I ran PBEsol calculations in VASP 6.6.1 for 15 crystals of space group I4mm, and the table gives their density of states near the Fermi level, volume per atom and formation energy. The mean atomic mass column is derived from the formulas, not from the calculations.

| crystal | mean atomic mass (u) | DOS within 0.2 eV of the Fermi level (states/eV per atom) | volume per atom (Å³) | formation energy (eV/atom) |
|---|---|---|---|---|
| TaSbSe5 | 99.7 | 0.435 | 44.705 | 0.0931 |
| CaIn2SiGe | 74.1 | 0.417 | 23.515 | −0.1278 |
| LaInRh2Bi | 133.7 | 0.716 | 22.441 | −0.4386 |
| BaAu2AsP | 127.4 | 0.246 | 21.745 | −0.5077 |
| BaNi2BiAs | 107.7 | 0.719 | 21.668 | −0.4794 |
| GdAl3Ni | 59.4 | 0.501 | 17.686 | −0.5549 |
| ZrHfZn6 | 82.7 | 0.341 | 15.784 | −0.1975 |
| NbSnPb2O6 | 72.2 | 0.471 | 14.904 | −1.7606 |
| BaCaRuO4 | 48.9 | 0.514 | 13.637 | −2.1283 |
| HfCuPbO4 | 73.3 | 0.117 | 13.052 | −1.9433 |
| SrCaRuO4 | 41.8 | 0.448 | 12.817 | −2.2100 |
| NiCu4Ag2 | 75.5 | 0.357 | 12.725 | 0.0573 |
| CeCdCuO4 | 54.3 | 0.161 | 12.346 | −1.8548 |
| ZrTi2N2O | 38.5 | 0.518 | 10.335 | −2.0979 |
| HfTi2N2O | 53.0 | 0.463 | 10.192 | −2.1297 |

The formation energy and the mean atomic mass tend to move together in this set: crystals with a higher formation energy usually have a higher mean atomic mass. The tendency does not hold for CaIn2SiGe and BaAu2AsP. With −0.1278 eV/atom against −0.5077 eV/atom, CaIn2SiGe has the higher formation energy, but its mean atomic mass, 74.1 u, is lower than that of BaAu2AsP, 127.4 u.

I found a further exception in TaSbSe5 and LaInRh2Bi. The formation energy of TaSbSe5 is higher (0.0931 eV/atom versus −0.4386 eV/atom for LaInRh2Bi), but its mean atomic mass is lower than that of LaInRh2Bi (99.7 u versus 133.7 u). At the top of the formation energy range is TaSbSe5 with 0.0931 eV/atom, and at the bottom is SrCaRuO4 with −2.2100 eV/atom.